**Sheets that contain hydrogen: calculated band gap, ionisation energy and electron affinity**

The following table gathers calculated values of the band gap, ionisation energy and electron affinity for 6 sheets that contain hydrogen. All of them come from LDA calculations carried out in Quantum ESPRESSO. All structures were first relaxed with r2SCAN+D3(BJ) and then used as they were.

| crystal | form | band gap (eV) | ionisation energy (eV) | electron affinity (eV) |
|---|---|---|---|---|
| CdH2O2 | 4 layers | 1.692 | 4.4 | 2.8 |
| SiH | 5 layers | 1.897 | 5.2 | 3.3 |
| ZnCdH4O4 | 2 layers | 2.044 | 4.2 | 2.2 |
| LiHO | 5 layers | 3.918 | 5.1 | 1.2 |
| ScHO2 | single layer | 4.104 | 5.4 | 1.3 |
| AlHO2 | 4 layers | 4.543 | 5.9 | 1.4 |

On the whole, the electron affinity is smaller in crystals whose band gap is larger, although not in every case. The tendency breaks down for AlHO2 and LiHO: AlHO2 has the larger band gap of the two (4.543 eV against 3.918 eV), yet its electron affinity (1.4 eV) is larger than that of LiHO (1.2 eV). In this set, no crystal exceeds SiH in electron affinity (3.3 eV), and none falls below LiHO (1.2 eV).